For each of 7 crystals that contain magnesium, the table gives the Young's modulus and volume per atom as calculated with PBE+D4 in CP2K 2026.2.

```json
[
  {"crystal": "CaMgCl4 (C2/m)", "Young's modulus (GPa)": 31, "volume per atom (Å³)": 24.8},
  {"crystal": "MgTe (rock salt)", "Young's modulus (GPa)": 88, "volume per atom (Å³)": 26.2},
  {"crystal": "MgTe (NiAs type)", "Young's modulus (GPa)": 61, "volume per atom (Å³)": 26.3},
  {"crystal": "MgCl2 (CdI2 type)", "Young's modulus (GPa)": 37, "volume per atom (Å³)": 22.2},
  {"crystal": "Mg2PCl (P-6m2)", "Young's modulus (GPa)": 49, "volume per atom (Å³)": 23.1},
  {"crystal": "MgZnSe2 (R3m)", "Young's modulus (GPa)": 51, "volume per atom (Å³)": 24.7},
  {"crystal": "MgH2 (rutile)", "Young's modulus (GPa)": 85, "volume per atom (Å³)": 10.0}
]
```

The volume per atom ranges from 10.0 Å³ for MgH2 to 26.3 Å³ for MgTe (NiAs type). The data show no systematic dependence of volume per atom on Young's modulus.